13 crystals of three elements with their volume per atom, formation energy and maximum atomic spin moment, calculated with PBE in VASP 6.6.1. Unlike the other columns, mean atomic mass follows directly from the formula.

\begin{tabular}{lrrrrr}
\hline
crystal & structure & mean atomic mass (u) & volume per atom (Å³) & formation energy (eV/atom) & max. spin moment of an atom (μB) \\
\hline
Cr2GeC & P6\_3/mmc & 47.2 & 11.20 & -0.11 & 0.2 \\
Lu2Mn12P7 & Pm & 58.4 & 12.59 & -0.72 & 2.5 \\
YFe4P2 & P4\_2/mnm & 53.5 & 12.70 & -0.70 & 0.9 \\
Nb3AlFe8 & P3m1 & 62.7 & 12.93 & -0.19 & 1.7 \\
Co3Ag2Ru & P3m1 & 82.3 & 13.73 & 0.26 & 1.7 \\
Hf2Ni3Ge & P6\_3/mmc & 100.9 & 14.33 & -0.55 & 0.0 \\
HfCo2Pt2 & I4/mmm & 137.3 & 15.79 & -0.38 & 1.7 \\
CoGe3P3 & P2\_1 & 52.8 & 16.97 & -0.21 & 0.0 \\
LaMnSi3 & P6\_3/mmc & 55.6 & 17.05 & -0.51 & 1.5 \\
V3Ni3Sb4 & I-4 & 81.6 & 17.33 & 0.04 & 1.7 \\
VCrS4 & Cmmm & 38.5 & 17.71 & -0.59 & 2.3 \\
Zr9Fe2P4 & P4/mbm & 70.4 & 17.83 & -0.94 & 0.0 \\
Sc5In4Ni2 & Pbam & 72.9 & 20.07 & -0.53 & 0.0 \\
\hline
\end{tabular}

Of all entries, Co3Ag2Ru has the highest formation energy and Zr9Fe2P4 the lowest formation energy, with 0.26 eV/atom and −0.94 eV/atom. In this table, formation energy does not follow mean atomic mass in any clear way.